## Substitution energy, gap between filled and empty levels and distance to the site's neighbours for point defects in crystals that contain germanium

The substitution energy, gap between filled and empty levels and distance to the site's neighbours below were calculated for 11 point defects in crystals that contain germanium with HSE06, using the unnamed plane-wave code.

| crystal | crystal structure | defect | substitution energy (eV) | gap between filled and empty levels (eV) | mean distance to neighbours (Å) |
|---|---|---|---|---|---|
| Ge3N4 | P6_3/m | Te-doped, cell of 28 atoms | 5.36 | 2.11 | 2.0822 |
| GeO2 | Pbcn | Se-doped, cell of 24 atoms | 5.29 | 3.29 | 1.9921 |
| Sc2Ge2O7 | C2/m | In-doped, cell of 33 atoms | 3.97 | 2.55 | 2.0081 |
| Ge | P4_32_12 | Co-doped, cell of 48 atoms | 2.53 | 0.00 | 2.3267 |
| Cu2GeTeS2 | Imm2 | P-doped, cell of 30 atoms | 1.59 | 0.00 | 2.2644 |
| MgGeN2 | Pna2_1 | Sn-doped, cell of 32 atoms | 1.32 | 3.84 | 2.0332 |
| BeCdGe2P4 | I-4 | Cu-doped, cell of 40 atoms | 0.72 | 0.00 | 2.2841 |
| Zn2GeSnAs4 | I-4 | Pb-doped, cell of 40 atoms | 0.67 | 0.74 | 2.6809 |
| ZnCu2GeTe4 | I-4 | Cd-doped, cell of 32 atoms | 0.20 | 0.69 | 2.7899 |
| Ag2HgGeTe3S | Cm | Se-doped, cell of 32 atoms | -0.02 | 0.64 | 2.5477 |
| CuGe2As3 | Cc | Al-doped, cell of 36 atoms | -0.86 | 0.00 | 2.4564 |

The largest distance to the site's neighbours belongs to Cd-doped ZnCu2GeTe4 (2.7899 Å), the smallest to Se-doped GeO2 (1.9921 Å). A higher substitution energy tends to go with a smaller distance to the site's neighbours. Te-doped Ge3N4 and In-doped Sc2Ge2O7 break the pattern. The substitution energy of Te-doped Ge3N4 is higher (5.36 eV against 3.97 eV), but its distance to the site's neighbours is larger (2.0822 Å against 2.0081 Å).